This memo covers 11 films with (110) faces. For each one the table gives the surface energy and mean nearest-neighbour distance, calculated with SevenNet-0 in SevenNet 0.13.0.

| crystal | crystal structure | film | surface energy (J/m²) | mean nearest-neighbour distance (Å) |
|---|---|---|---|---|
| FeN(110) | zinc blende | 10.3 Å | 1.08 | 1.789 |
| HfN(110) | rock salt | 4.8 Å | 2.33 | 2.187 |
| YInN2(110) | P4/mmm | 7.2 Å | 0.77 | 2.371 |
| MnNi(110) | CsCl type | 12.2 Å | 1.46 | 2.484 |
| Ru(110) | fcc | 5.4 Å | 2.99 | 2.489 |
| ZrS(110) | P4/nmm | 7.7 Å | 0.41 | 2.498 |
| NbAs(110) | I4_1md | 7.3 Å | 1.38 | 2.558 |
| TiNbRu2(110) | P4/mmm | 6.6 Å | 1.54 | 2.570 |
| W(110) | bcc | 11.2 Å | 3.42 | 2.689 |
| CdAg(110) | CsCl type | 7.0 Å | 0.59 | 2.937 |
| KNaSe(110) | half-Heusler | 12.9 Å | 0.21 | 3.058 |

Of all entries, KNaSe(110) shows the largest mean nearest-neighbour distance (3.058 Å), while FeN(110) shows the smallest mean nearest-neighbour distance (1.789 Å). I see no clear relation between surface energy and mean nearest-neighbour distance in this table.